Listed below are 10 crystals of three elements with their maximum atomic spin moments, as calculated with LDA in Quantum ESPRESSO. The geometries used here came from an earlier relaxation with PBE. The mean atomic mass was not a calculated result. It followed directly from the chemical formula.

| crystal | mean atomic mass (u) | max. spin moment of an atom (μB) |
|---|---|---|
| CrAuTe2 (P-3m1) | 126.04 | 3.2 |
| FeNiPt2 (P4/mmm) | 126.17 | 3.2 |
| MnCuAs (P4/nmm) | 64.47 | 3.1 |
| KFe2Hg9 (P6/mmm) | 163.01 | 2.7 |
| ZnCr2S4 (spinel) | 42.52 | 2.7 |
| LaFeS3 (R3m) | 58.19 | 2.5 |
| CrInO3 (Pna2_1) | 42.96 | 2.4 |
| VAuTe2 (P-3m1) | 125.78 | 2.1 |
| ZnNi2O4 (spinel) | 35.25 | 0.7 |
| GaCuO2 (Cmmm) | 41.32 | 0.0 |

Crystals with a higher mean atomic mass tended to have a larger maximum atomic spin moment as well. The tendency did not hold for VAuTe2 and ZnCr2S4. With a higher mean atomic mass (125.78 u against 42.52 u), VAuTe2 nevertheless had the smaller maximum atomic spin moment of the two (2.1 μB against 2.7 μB). Averaged over the 3 crystals that contain oxygen, the maximum atomic spin moment was 1.0 μB, and over the rest 2.8 μB.